# Calculated values of band gaps across crystals of three elements

For 12 crystals of three elements, the band gaps were calculated with LDA using CP2K, and the results are collected in the table below. Before these calculations, all structures had been relaxed with r2SCAN. Unlike the other columns, the mean atomic mass requires no calculation, as it is fixed by the formula. The band gaps from LDA should be read as typically smaller than the measured ones.

```
crystal      structure  band gap (eV)  mean atomic mass (u)
VFeSb     half-Heusler          0.283                  76.2
ScInCu        P6_3/mmc          0.000                  74.4
Ga2BP3          Cmc2_1          1.110                  40.5
InNi4Bi          P-6m2          0.000                  93.1
Zn3Te2Se          P3m1          0.510                  88.4
Co3NiSi2            Pm          0.000                  48.6
RbAsTe2         P4/mbm          0.000                 103.9
Mg5SeS4           Imm2          2.563                  32.9
Mg6TeS5             C2          2.288                  36.1
In2NiO4         spinel          0.000                  50.3
Zn6Te5S          P-4m2          1.013                  88.5
ScAlO3             R3c          4.566                  24.0
```

Sorting the table by mean atomic mass shows the band gap generally decreasing, with some exceptions. Compare Zn6Te5S with Co3NiSi2: the former has the higher mean atomic mass, at 88.5 u against 48.6 u, but its band gap of 1.013 eV is larger than the 0.000 eV of Co3NiSi2. Averaged over the 3 crystals that contain indium, the band gap is 0.000 eV. The remaining crystals average 1.370 eV.